I calculated the longitudinal speed of sound, Young's modulus, transverse speed of sound and Poisson's ratio of 10 crystals that contain molybdenum with MACE-MPA-0, using MACE 0.3.16, and the values are collected below.

| crystal | structure | longitudinal speed of sound (km/s) | Young's modulus (GPa) | transverse speed of sound (km/s) | Poisson's ratio |
|---|---|---|---|---|---|
| CrMoP2 | P-3m1 | 7.62 | 322.70 | 4.52 | 0.230 |
| Re3MoO12 | Im-3m | 7.47 | 279.05 | 4.14 | 0.278 |
| Ti3Al8Mo | Amm2 | 7.41 | 174.88 | 4.11 | 0.278 |
| Rh3Mo | Cu3Au type | 6.66 | 421.30 | 3.78 | 0.261 |
| Hf2Mo3N5 | I4/mmm | 6.25 | 254.98 | 2.96 | 0.355 |
| WMo | CsCl type | 6.00 | 366.95 | 3.08 | 0.322 |
| Nb2WMo2 | I4/mmm | 5.89 | 233.92 | 2.78 | 0.357 |
| Co2AgMo | P4/mmm | 5.25 | 187.07 | 2.67 | 0.326 |
| Hf3MoN2 | Imm2 | 4.91 | 215.57 | 2.58 | 0.308 |
| HfMoO5 | Pmc2_1 | 3.12 | 35.79 | 1.75 | 0.270 |

- Of all entries, CrMoP2 shows the highest transverse speed of sound, at 4.52 km/s, while the lowest transverse speed of sound belongs to HfMoO5, at 1.75 km/s.
- Broadly, the longitudinal speed of sound rises with the transverse speed of sound across the table, though not in every case.
- An exception to this tendency: WMo has a transverse speed of sound of 3.08 km/s, above the 2.96 km/s of Hf2Mo3N5, but its longitudinal speed of sound (6.00 km/s) is lower than that of Hf2Mo3N5 (6.25 km/s).
- The mean transverse speed of sound is 2.43 km/s for the 3 crystals that contain hafnium and 3.58 km/s for the remaining ones.